The shear modulus and Debye temperature of crystals of space group P4/mmm

The table below lists the shear modulus and Debye temperature of 11 crystals of space group P4/mmm, calculated with PBEsol in Quantum ESPRESSO 7.5.

```
crystal  shear modulus (GPa)  elastic Debye temperature (K)
Ti2AlCu                   64                            475
PdRh                     104                            400
Al2Ir                     77                            400
Sc2SbAs                   46                            344
LiLa                      12                            181
TiRu2Si                  138                            557
ZrTiC2                   174                            792
K4SeS                      9                            214
La2PS                     48                            331
LiNiH2                    72                            717
K2HCl                     10                            269
```

With 174 GPa, the shear modulus of ZrTiC2 is the highest in the table. That of K4SeS, 9 GPa, is the lowest. Crystals with a higher shear modulus tend to have a higher Debye temperature as well.

One counterexample is PdRh, whose shear modulus of 104 GPa is higher than that of LiNiH2 (72 GPa). Its Debye temperature of 400 K is nevertheless lower than the 717 K found for LiNiH2. Of the crystals in the table, 3 contain titanium. Their mean shear modulus is 125 GPa, against 47 GPa for the others.